**Calculated effective hole mass and minimum direct gap for crystals of space group P31m**

Below are the effective hole mass and minimum direct gap of 13 crystals of space group P31m. All values come from LDA calculations run in CP2K. Before the present calculations, each structure was relaxed with PBEsol.

```
crystal     hole mass (mₑ)  minimum direct gap (eV)
Al3GaB2N6             0.71                    3.914
Al3Ga2BN6             0.59                    3.425
Cs3As5O9              1.72                    2.993
Rb3As5O9              1.82                    2.892
Mg3SeS2               0.60                    2.727
AlIn2B3N6             0.69                    2.093
Sc3AlIn2N6            1.42                    1.960
ScIn2B3N6             1.54                    1.872
Zn3SeS2               0.33                    1.590
Al3GaB2P6             0.40                    1.325
AlGa3In2N6            0.38                    1.268
Pb3SeS2               0.21                    0.991
Cd3SeS2               0.21                    0.651
```

Crystals with a larger minimum direct gap tend to have a larger effective hole mass as well, though not without exception. The tendency does not hold for Al3Ga2BN6 and ScIn2B3N6. Although Al3Ga2BN6 has a larger minimum direct gap (3.425 eV against 1.872 eV), its effective hole mass is smaller (0.59 mₑ against 1.54 mₑ). Al3GaB2N6 and Rb3As5O9 also run against the tendency. The minimum direct gap of Al3GaB2N6 is larger, at 3.914 eV compared with 2.892 eV, but its effective hole mass, 0.71 mₑ, is smaller than that of Rb3As5O9 (1.82 mₑ). Not every crystal here is known to be makeable. Some exist only on paper, and calculations of this kind do not settle the question.